### Young's modulus, elastic constant C13 and maximum zone-centre phonon frequency without LO shift for crystals of space group I4/mmm

The data set covers 13 crystals of space group I4/mmm. For each crystal it gives Young's modulus, elastic constant C13 and maximum zone-centre phonon frequency without LO shift, calculated with PBEsol using Quantum ESPRESSO 7.5.

```
crystal    Young's modulus (GPa)  C13 (GPa)  max. phonon at Γ, no LO shift (cm⁻¹)
InAu2                         55     111.01                                   152
Ba2ZnN2                       66      40.18                                   647
CaPd2Ge2                      81      90.67                                   238
MgC2                          91      44.42                                  1899
TaNb7                        100     142.92                                   219
CaNi2As2                     114      73.22                                   252
YC2                          118      22.19                                  1655
ScCu2                        128      88.79                                   269
K2SrNb2O7                    144      44.84                                   802
Ca2PbN2                      147      39.76                                   512
Hf2Cu                        158     105.40                                   163
TaNi2                        219     158.96                                   258
Y2GaN3                       263     108.91                                   708
```

Crystals with a higher elastic constant C13 mostly have a lower maximum zone-centre phonon frequency without LO shift. TaNi2 and Hf2Cu are one exception to this. The elastic constant C13 of TaNi2 is higher (158.96 GPa against 105.40 GPa). Its maximum zone-centre phonon frequency without LO shift is higher (258 cm⁻¹ against 163 cm⁻¹). The maximum zone-centre phonon frequency without LO shift ranges from 152 cm⁻¹ for InAu2 to 1899 cm⁻¹ for MgC2.